### Computed transverse speed of sound and longitudinal speed of sound across crystals that contain chlorine

Using UPET 0.3.1 with PET-MAD-S 1.6, we calculated the transverse speed of sound and longitudinal speed of sound of 11 crystals that contain chlorine. The results are tabulated here.

```
crystal     structure  transverse speed of sound (km/s)  longitudinal speed of sound (km/s)
LiAgCl2        P4/mmm                             1.821                                3.93
CsLi2Cl3         Cmcm                             1.641                                2.88
Rb2ClF         P4/mmm                             2.000                                3.46
CsSrCl3          Cmcm                             1.668                                3.12
LiBiPCl        Pmn2_1                             1.755                                2.95
Rb2CdI2Cl2     I4/mmm                             1.380                                2.62
BaClF          P4/nmm                             2.092                                3.97
Cs2PtCl5F        I4mm                             1.338                                2.31
NaAgBrCl          R3m                             1.632                                3.39
Cs2PtCl6        Fm-3m                             1.310                                2.26
Li4BrCl3        Pm-3m                             2.925                                4.99
```

The data show a tendency for longitudinal speed of sound to be higher where transverse speed of sound is higher. For LiBiPCl and NaAgBrCl, the trend is reversed: 1.755 km/s against 1.632 km/s in transverse speed of sound, but 2.95 km/s against 3.39 km/s in longitudinal speed of sound, so the longitudinal speed of sound of LiBiPCl is lower. Among the 4 crystals that contain caesium, the mean longitudinal speed of sound is 2.64 km/s. For all others it is 3.62 km/s.